### Calculated minimum direct gaps for crystals of space group P4/mmm

Listed below are 10 crystals of space group P4/mmm. Their minimum direct gaps were calculated in VASP 6.6.1 with HSE06. Structures were relaxed beforehand with PBE. Mean atomic mass follows from the formula, not from the calculations.

\begin{tabular}{lrr}
\hline
crystal & mean atomic mass (u) & minimum direct gap (eV) \\
\hline
GePbB12 & 29.25 & 1.0 \\
BaTiAl2O6 & 33.52 & 1.7 \\
BaZrAl2O6 & 37.85 & 3.5 \\
Sc3InN4 & 38.21 & 1.4 \\
BaHfAl2O6 & 46.58 & 3.9 \\
Ba2SrZr3O9 & 52.00 & 5.0 \\
Na2Hf2O5 & 53.66 & 4.0 \\
NaLaPI & 79.94 & 0.7 \\
BaSrSeO & 79.98 & 2.9 \\
CsRbPb2Br6 & 111.22 & 2.4 \\
\hline
\end{tabular}

Ba2SrZr3O9 has the largest minimum direct gap (5.0 eV), and NaLaPI has the smallest minimum direct gap (0.7 eV). No clear link between minimum direct gap and mean atomic mass appears here. Averaged over the 6 crystals that contain oxygen, minimum direct gap is 3.5 eV. The remaining crystals average 1.4 eV.